**Calculated effective electron mass and band gap of crystals of three elements**

The following values of the effective electron mass and band gap refer to 9 crystals of three elements and were obtained from WC calculations performed with GPAW 26.7.0. All structures used here were previously relaxed with PBE. The mean atomic mass in the table is not a result of the calculations but follows directly from the chemical formula.

```
crystal            mean atomic mass (u)  electron mass (mₑ)  band gap (eV)
LiIO3 (P6_3)                       36.4                0.89           3.51
LuSbO4 (P2_12_12)                  60.1                0.33           1.45
KNbO3 (R3m)                        36.0                0.90           2.41
Si2GeO6 (C2)                       25.0                0.55           4.55
TaTl3Se4 (I-43m)                  138.7                0.98           2.15
LiBiO2 (P6_3/mmc)                  62.0                0.40           0.56
Ga8SbP7 (Cm)                       56.0                0.08           0.37
CdPbS2 (P3m1)                      95.9                0.41           1.14
Na3NbO8 (I-42m)                    24.2                2.41           2.76
```

At the upper end of the band gap values stands Si2GeO6, with 4.55 eV. At the lower end stands Ga8SbP7, with 0.37 eV. A tendency can be seen for the effective electron mass to be larger in those crystals whose band gap is larger. One departure from this pattern concerns Si2GeO6 and TaTl3Se4. The band gap of Si2GeO6 is larger (4.55 eV against 2.15 eV), while its effective electron mass is smaller (0.55 mₑ against 0.98 mₑ). The 6 crystals that contain oxygen have a mean band gap of 2.54 eV, against 1.22 eV for the remaining entries.